### Summary: ionisation energy, minimum direct gap and electron affinity of films that contain aluminium

Using SIESTA with PBEsol+D3(BJ), I calculated the ionisation energy, minimum direct gap and electron affinity of 10 films that contain aluminium, and these are the values. The geometries used here had been relaxed with PBEsol in advance.

| crystal | crystal structure | film | ionisation energy (eV) | minimum direct gap (eV) | electron affinity (eV) |
|---|---|---|---|---|---|
| Na3AlGeSe(010) | Ima2 | 13.8 Å | 2.168 | 0.77 | 1.6 |
| Al3GaInAs5(100) | Imm2 | 8.1 Å | 5.025 | 1.35 | 4.1 |
| AlGa2Sb3(100) | Imm2 | 4.3 Å | 4.827 | 1.39 | 3.6 |
| Al2B2SbAs3(010) | Cm | 3.7 Å | 5.234 | 1.59 | 3.9 |
| AlP(11-20) | wurtzite | 17.4 Å | 5.502 | 1.72 | 3.8 |
| Al2GaIn2As5(11-20) | R3m | 4.1 Å | 5.286 | 1.90 | 3.5 |
| AlGaO3(11-20) | R3c | 4.9 Å | 6.813 | 2.02 | 4.8 |
| NaAlO2(11-20) | R-3m | 4.3 Å | 4.649 | 2.36 | 2.3 |
| AlN(10-10) | wurtzite | 8.1 Å | 5.702 | 2.70 | 3.1 |
| Al2O3(100) | C2/m | 11.5 Å | 7.061 | 4.38 | 2.8 |

As a tendency, I see a higher ionisation energy in the crystals whose minimum direct gap is larger. Compared with Al2B2SbAs3(010), NaAlO2(11-20) has a larger minimum direct gap (2.36 eV against 1.59 eV) and still an ionisation energy that is lower (4.649 eV against 5.234 eV). For the 3 crystals that contain oxygen, the minimum direct gap averages 2.92 eV, while the others average 1.63 eV.